Crystals of space group Cmmm that contain silicon and their calculated mean nearest-neighbour distance, minimum optical phonon frequency and maximum zone-centre phonon frequency without LO shift

All mean nearest-neighbour distance, minimum optical phonon frequency and maximum zone-centre phonon frequency without LO shift values for the 6 crystals of space group Cmmm that contain silicon below were calculated in CP2K at the PBE level.

| crystal | mean nearest-neighbour distance (Å) | min. optical phonon at Γ (cm⁻¹) | max. phonon at Γ, no LO shift (cm⁻¹) |
|---|---|---|---|
| WSi3O8 | 1.83 | 191.11 | 860 |
| SiGeO4 | 1.83 | 172.62 | 837 |
| HfSiO4 | 1.86 | 148.78 | 830 |
| MoSiO4 | 1.83 | 138.02 | 851 |
| VSi | 2.48 | -55.55 | 420 |
| NbSi | 2.60 | -74.75 | 396 |

The maximum zone-centre phonon frequency without LO shift and the mean nearest-neighbour distance tend to move in opposite directions: where the maximum zone-centre phonon frequency without LO shift is higher, the mean nearest-neighbour distance is mostly smaller. Negative values in the frequency column denote imaginary phonon modes. A structure with such a mode is not stable in the arrangement tabulated.